The table gives the formation energy, longitudinal speed of sound, elastic constant C13 and density calculated for 10 crystals of space group I-42d. The calculations were performed with SevenNet 0.13.0 at the SevenNet-0 level.

```
crystal  formation energy (eV/atom)  longitudinal speed of sound (km/s)  C13 (GPa)  density (g/cm³)
ZnBeS2                      -0.9373                                 6.2       58.2              3.4
MgSiAs2                     -0.3238                                 4.9       47.2              3.5
CdGeP2                      -0.1148                                 4.5       49.8              4.4
Al2GeSe                     -0.3925                                 4.5       38.6              3.6
MgGeAs2                     -0.2892                                 4.1       39.8              4.0
CdSiAs2                     -0.1361                                 4.1       48.5              4.8
ZnGeAs2                     -0.1668                                 4.0       48.6              5.1
CdGeAs2                     -0.1044                                 3.5       42.1              5.3
Ga2GeS                      -0.3093                                 3.5       34.5              4.4
Ga2GeSe                     -0.2986                                 3.3       29.9              4.9
```

Of all entries, ZnBeS2 shows the highest longitudinal speed of sound (6.2 km/s) and Ga2GeSe the lowest (3.3 km/s). A higher density is generally accompanied by a lower longitudinal speed of sound, although the trend is not strict. This tendency does not hold for CdGeP2 and MgGeAs2. Although CdGeP2 has the higher density of the two (4.4 g/cm³ against 4.0 g/cm³), its longitudinal speed of sound, 4.5 km/s, is higher than that of MgGeAs2, 4.1 km/s. Averaged over the 7 crystals that contain germanium, the longitudinal speed of sound is 3.9 km/s. For the rest of the table, the average is 5.1 km/s.